The maximum shift of a host atom and outward shift of the neighbours shown here for 8 point defects in crystals that contain copper come from EAM calculations run in LAMMPS 22 Jul 2025.

| crystal | crystal structure | defect | max. shift of a host atom (Å) | mean outward shift of neighbours (Å) |
|---|---|---|---|---|
| Cu2AgPd | P4/mmm | Cu-on-Ag antisite, cell of 32 atoms | 0.06 | −0.050 |
| Al7Cu | C2/m | Cu-on-Al antisite (site 2 of 4), cell of 32 atoms | 0.10 | −0.044 |
| Al5Cu | Cmmm | Cu vacancy, cell of 35 atoms | 0.04 | −0.005 |
| AlCu6Ag7 | Pm | Ag vacancy (next to 8 Ag, 2 Al and 2 Cu), cell of 27 atoms | 0.11 | −0.055 |
| Al3Cu2 | Immm | Al vacancy (next to 7 Al and 5 Cu), cell of 34 atoms | 0.14 | −0.042 |
| NiCu | P4/nmm | Cu-on-Ni antisite, cell of 32 atoms | 0.01 | 0.010 |
| CoCu | WC type | Cu-on-Co antisite, cell of 36 atoms | 0.01 | 0.010 |
| TaAlCu | Amm2 | Al vacancy (next to 2 Al, 4 Cu and 6 Ta), cell of 35 atoms | 0.47 | −0.135 |

There is a general tendency here: the outward shift of the neighbours is mostly smaller where the maximum shift of a host atom is larger. Compare the Al vacancy in Al3Cu2 with the Cu-on-Ag antisite in Cu2AgPd. Although the maximum shift of a host atom of the Al vacancy in Al3Cu2 is larger (0.14 Å against 0.06 Å), its outward shift of the neighbours is larger, at −0.042 Å against −0.050 Å. The mean maximum shift of a host atom is 0.17 Å across the 5 crystals that contain aluminium, compared with 0.03 Å across the others.